Crystals of three elements: formation energy, mean nearest-neighbour distance and band gap

Here are 9 crystals of three elements, each with its formation energy, mean nearest-neighbour distance and band gap. The numbers come from calculations with r2SCAN+rVV10, run in the unnamed code.

```
crystal,formation energy (eV/atom),mean nearest-neighbour distance (Å),band gap (eV)
Mg3Sn5O8 (P4mm),-1.804,2.054,1.3
InPO4 (I4_1/amd),-2.276,1.651,4.0
AlCuPt2 (I4/mmm),-0.748,2.629,0.0
Sb4SeS (P-3m1),-0.107,2.839,0.0
Zn2CdO3 (Cmc2_1),-1.510,1.998,0.6
MgSn3O4 (Amm2),-1.693,2.089,1.1
ScTl3C3 (P6_3/mmc),0.958,2.341,0.0
ZnSn3O4 (Amm2),-1.367,2.089,0.9
HfNi2Si2 (I4/mmm),-0.789,2.366,0.0
```

The mean nearest-neighbour distance and the band gap mostly pull in opposite directions. A larger mean nearest-neighbour distance usually comes with a smaller band gap. MgSn3O4 and Zn2CdO3 break the pattern. The mean nearest-neighbour distance of MgSn3O4, 2.089 Å, is larger than the 1.998 Å of Zn2CdO3. Even so, its band gap is larger: 1.1 eV against 0.6 eV. Of all the crystals here, Sb4SeS has the largest mean nearest-neighbour distance, at 2.839 Å. InPO4 has the smallest, at 1.651 Å.